Films with (010) faces and their calculated minimum direct gap and electron affinity

For this part of the work we calculated the minimum direct gap and electron affinity of 15 films with (010) faces, using LDA as implemented in GPAW 26.7.0, and the results are collected in the table below. The structures used here were relaxed beforehand with PBE.

| crystal | crystal structure | film | minimum direct gap (eV) | electron affinity (eV) |
|---|---|---|---|---|
| HfO2(010) | Pca2_1 | 5.1 Å | 3.4 | 4.2 |
| Si2N2O(010) | Cmc2_1 | 5.5 Å | 2.8 | 3.7 |
| TiO2(010) | Pbca | 13.9 Å | 2.1 | 6.0 |
| Zn3TeSeS(010) | Cm | 8.2 Å | 1.9 | 4.0 |
| Zr2SeO3(010) | – | 10 Å, Se at the surface | 1.9 | 5.0 |
| Zn2CdSe2S(010) | Cm | 6.1 Å | 1.7 | 4.3 |
| ZnBe3TeSe2S(010) | Cm | 15.2 Å | 1.7 | 4.2 |
| SiO2(010) | Cc | 13.2 Å | 1.6 | 5.3 |
| AlGa3AsP3(010) | Cm | 7.9 Å | 1.6 | 4.4 |
| ZnCdHgTe3(010) | Imm2 | 4.6 Å | 1.5 | 4.0 |
| BiSeCl(010) | Pnma | 6.2 Å | 1.4 | 4.6 |
| SiGe(010) | Amm2 | 5.9 Å, H-capped | 1.3 | 3.5 |
| GaInN2(010) | Pmc2_1 | 5.9 Å | 1.0 | 4.6 |
| Pb2O3(010) | P2_1/c | 8.6 Å | 1.0 | 4.6 |
| GeSnSb2Te5(010) | Cm | 6.2 Å | 0.8 | 3.9 |

Of all the entries, HfO2(010) shows the largest minimum direct gap, namely 3.4 eV, and GeSnSb2Te5(010) the smallest, namely 0.8 eV. We see no clear relation between the electron affinity and the minimum direct gap in this table. The mean minimum direct gap of the 6 crystals that contain oxygen is 2.1 eV. The crystals that remain have a mean minimum direct gap of 1.4 eV.